All values in the following table come from PBEsol calculations in GPAW and give the volume per atom and formation energy of 7 crystals that contain silicon.

| crystal | volume per atom (Å³) | formation energy (eV/atom) |
|---|---|---|
| SiGe (R-3m) | 21.5 | 0.018 |
| TiWSi2 (R-3m) | 15.7 | −0.029 |
| BaLi4MgSi2 (Pmm2) | 20.7 | −0.198 |
| WMoSi4 (Cmme) | 13.4 | −0.519 |
| CoNi2PtSi4 (P2_1/m) | 12.6 | −0.623 |
| CePt2Si2 (P4/nmm) | 17.3 | −1.098 |
| Cs2SiCl5F (I4mm) | 28.2 | −1.909 |

Looking at the volume per atom, the values span from 12.6 Å³ for CoNi2PtSi4 to 28.2 Å³ for Cs2SiCl5F. The formation energy does not follow the volume per atom in any recognisable pattern across this set.